**Calculated Debye temperature, volume per atom and Poisson's ratio of crystals of space group Cm**

For 8 crystals of space group Cm, we calculated the Debye temperature, volume per atom and Poisson's ratio with PET-OMat-S, using UPET. The results are collected in the table below. Calculations of this kind do not show whether all of these crystals can be made, and some of them exist only on paper.

| crystal | elastic Debye temperature (K) | volume per atom (Å³) | Poisson's ratio |
|---|---|---|---|
| Ca4I5Br3 | 134.2 | 39.75 | 0.220 |
| ScAlInBP4 | 418.0 | 18.78 | 0.260 |
| AlGa2InSb3As | 241.6 | 29.87 | 0.264 |
| Ti2VCr2N5 | 728.1 | 9.13 | 0.272 |
| Al3Ga3Sb2N4 | 431.7 | 15.49 | 0.286 |
| BaSr3Pb4 | 139.0 | 38.97 | 0.289 |
| AlIn5Sb6 | 187.1 | 35.44 | 0.310 |
| Pd6Pt2SiGe7 | 283.6 | 16.52 | 0.342 |

Sorting the crystals by volume per atom does not bring any clear order into their Poisson's ratios. The Poisson's ratio ranges from 0.220 for Ca4I5Br3 to 0.342 for Pd6Pt2SiGe7.